## Comparison of crystals that contain antimony by transverse speed of sound, Young's modulus and elastic constant C11

We calculate transverse speed of sound, Young's modulus and elastic constant C11 for 12 crystals that contain antimony with PET-MAD-S 1.6, using UPET 0.3.1, and list them below.

| crystal | structure | transverse speed of sound (km/s) | Young's modulus (GPa) | C11 (GPa) |
|---|---|---|---|---|
| B4SbAs3 | P-43m | 4.448 | 251.32 | 233.0 |
| InB5Sb4As2 | P3m1 | 3.192 | 149.49 | 180.7 |
| InBSbP | R3m | 3.005 | 119.21 | 142.2 |
| Sr3SbN | Pm-3m | 2.828 | 91.52 | 104.8 |
| Zr2GaSb3 | P-4m2 | 2.610 | 127.71 | 126.5 |
| InBSbAs | P3m1 | 2.600 | 98.67 | 116.8 |
| Ga3InSb2P2 | R3m | 2.554 | 83.14 | 105.8 |
| CaGa2Sb2 | R-3m | 2.256 | 64.64 | 90.7 |
| AlIn2Sb2N | I-4m2 | 2.123 | 66.69 | 97.5 |
| AlIn2Sb2As | I-4m2 | 2.108 | 59.40 | 83.3 |
| MgSn2Sb2 | R-3m | 1.986 | 58.77 | 81.5 |
| NaSnSb | P6_3mc | 1.781 | 37.62 | 57.7 |

The elastic constant C11 is highest for B4SbAs3, at 233.0 GPa, and lowest for NaSnSb, at 57.7 GPa. Crystals with a higher elastic constant C11 tend to have a higher Young's modulus as well. Exceptions exist, among them InBSbP and Zr2GaSb3. The elastic constant C11 of InBSbP is higher (142.2 GPa versus 126.5 GPa), while its Young's modulus is lower (119.21 GPa versus 127.71 GPa). Splitting the table gives a mean elastic constant C11 of 168.2 GPa for the 4 crystals that contain boron and 93.5 GPa for the rest.